For 10 crystals of space group P3m1 that contain nitrogen, the minimum optical phonon frequency, minimum direct gap and maximum zone-centre phonon frequency without LO shift given here were obtained from calculations with PBEsol, performed in the unnamed plane-wave code. Unlike the other quantities, the mean atomic mass is determined by the formula alone and was not calculated.

```json
[
  {"crystal": "YAlBN3", "min. optical phonon at Γ (cm⁻¹)": -193.0, "minimum direct gap (eV)": 2.113, "max. phonon at Γ, no LO shift (cm⁻¹)": 1045.4, "mean atomic mass (u)": 28.12},
  {"crystal": "ScB2N3", "min. optical phonon at Γ (cm⁻¹)": -127.8, "minimum direct gap (eV)": 1.299, "max. phonon at Γ, no LO shift (cm⁻¹)": 1137.5, "mean atomic mass (u)": 18.10},
  {"crystal": "AlGa2In3N6", "min. optical phonon at Γ (cm⁻¹)": 51.2, "minimum direct gap (eV)": 0.203, "max. phonon at Γ, no LO shift (cm⁻¹)": 742.6, "mean atomic mass (u)": 49.58},
  {"crystal": "MgGeN2", "min. optical phonon at Γ (cm⁻¹)": 154.8, "minimum direct gap (eV)": 0.201, "max. phonon at Γ, no LO shift (cm⁻¹)": 818.9, "mean atomic mass (u)": 31.24},
  {"crystal": "AlGaIn4N6", "min. optical phonon at Γ (cm⁻¹)": 50.6, "minimum direct gap (eV)": 0.246, "max. phonon at Γ, no LO shift (cm⁻¹)": 744.7, "mean atomic mass (u)": 53.34},
  {"crystal": "MgSiN2", "min. optical phonon at Γ (cm⁻¹)": 202.6, "minimum direct gap (eV)": 1.569, "max. phonon at Γ, no LO shift (cm⁻¹)": 1039.4, "mean atomic mass (u)": 20.10},
  {"crystal": "Al3GaIn2N6", "min. optical phonon at Γ (cm⁻¹)": 58.5, "minimum direct gap (eV)": 0.764, "max. phonon at Γ, no LO shift (cm⁻¹)": 801.5, "mean atomic mass (u)": 38.70},
  {"crystal": "TiZnN2", "min. optical phonon at Γ (cm⁻¹)": 75.2, "minimum direct gap (eV)": 1.380, "max. phonon at Γ, no LO shift (cm⁻¹)": 698.9, "mean atomic mass (u)": 35.32},
  {"crystal": "Ga3AlN4", "min. optical phonon at Γ (cm⁻¹)": 106.5, "minimum direct gap (eV)": 2.283, "max. phonon at Γ, no LO shift (cm⁻¹)": 756.3, "mean atomic mass (u)": 36.52},
  {"crystal": "AlInBN3", "min. optical phonon at Γ (cm⁻¹)": 96.0, "minimum direct gap (eV)": 1.048, "max. phonon at Γ, no LO shift (cm⁻¹)": 1095.5, "mean atomic mass (u)": 32.44}
]
```

The minimum optical phonon frequency ranges from −193.0 cm⁻¹ for YAlBN3 to 202.6 cm⁻¹ for MgSiN2. Within this table, the mean atomic mass and the minimum optical phonon frequency show no clear relation to each other. On average, the minimum optical phonon frequency is −74.9 cm⁻¹ for the 3 crystals that contain boron and 99.9 cm⁻¹ for the others. Any negative number among the tabulated phonon frequencies corresponds to an imaginary mode. A structure with such a mode is not stable in the form shown.